This page collects the band gaps of 8 crystals of space group P-4m2, as calculated with r2SCAN+D3(BJ) in VASP. The geometries used here come from an earlier relaxation with PBEsol. The mean atomic mass depends only on the formula, so it is not an outcome of the calculations.

```json
[
  {"crystal": "Ga2SbP", "band gap (eV)": 0.488, "mean atomic mass (u)": 73.0},
  {"crystal": "ZnHgS2", "band gap (eV)": 0.972, "mean atomic mass (u)": 82.5},
  {"crystal": "MgZnTe2", "band gap (eV)": 2.165, "mean atomic mass (u)": 86.2},
  {"crystal": "InAlSb2", "band gap (eV)": 1.031, "mean atomic mass (u)": 96.3},
  {"crystal": "Ga2BiAs", "band gap (eV)": 0.000, "mean atomic mass (u)": 105.8},
  {"crystal": "HgCdTe2", "band gap (eV)": 0.342, "mean atomic mass (u)": 142.1},
  {"crystal": "RbK3Bi8", "band gap (eV)": 0.000, "mean atomic mass (u)": 156.2},
  {"crystal": "Rb3KBi8", "band gap (eV)": 0.000, "mean atomic mass (u)": 163.9}
]
```

- Of the crystals in the table, 3 contain bismuth. Their mean band gap is 0.000 eV, while that of the others is 1.000 eV.
- There is a general tendency here: where the band gap is larger, the mean atomic mass is usually lower.
- This does not hold for MgZnTe2 and Ga2SbP. The band gap of MgZnTe2 is larger (2.165 eV against 0.488 eV), but its mean atomic mass of 86.2 u is higher than the 73.0 u of Ga2SbP.